The following table contains calculated shear modulus, transverse speed of sound and longitudinal speed of sound for 10 crystals that contain gallium. The calculations were done with LDA in CP2K. The mean atomic mass in the table is not a result of the calculations but follows directly from the chemical formula.

| crystal | structure | shear modulus (GPa) | transverse speed of sound (km/s) | longitudinal speed of sound (km/s) | mean atomic mass (u) |
|---|---|---|---|---|---|
| GaIn3BiAs3 | Amm2 | 22.81 | 1.92 | 3.67 | 105.99 |
| AlGa2InSb4 | Pm | 30.37 | 2.36 | 4.16 | 96.04 |
| AlGaBiAs | I2_12_12_1 | 33.61 | 2.36 | 4.12 | 95.15 |
| GaCd2AgSe2S2 | Fmm2 | 19.12 | 1.88 | 4.09 | 78.06 |
| AlGaSbAs | R3m | 38.14 | 2.80 | 4.86 | 73.35 |
| GaCo | CsCl type | 75.21 | 2.81 | 5.77 | 64.33 |
| Ga2InP3 | P3m1 | 46.11 | 3.20 | 5.64 | 57.86 |
| Ga2InBiO6 | P-3m1 | 64.52 | 2.92 | 5.94 | 55.92 |
| Ga4P3N | P-43m | 60.82 | 3.63 | 6.35 | 48.23 |
| GaN | rock salt | 163.39 | 4.67 | 7.85 | 41.87 |

The lowest shear modulus in this set is that of GaCd2AgSe2S2 (19.12 GPa), and the highest is that of GaN (163.39 GPa). As a rule, though with some exceptions, I find a higher longitudinal speed of sound for crystals whose shear modulus is higher. For GaCo and Ga4P3N, the trend is reversed: GaCo has the higher shear modulus of the two (75.21 GPa and 60.82 GPa), but the longitudinal speed of sound of GaCo (5.77 km/s) is lower than that of Ga4P3N (6.35 km/s).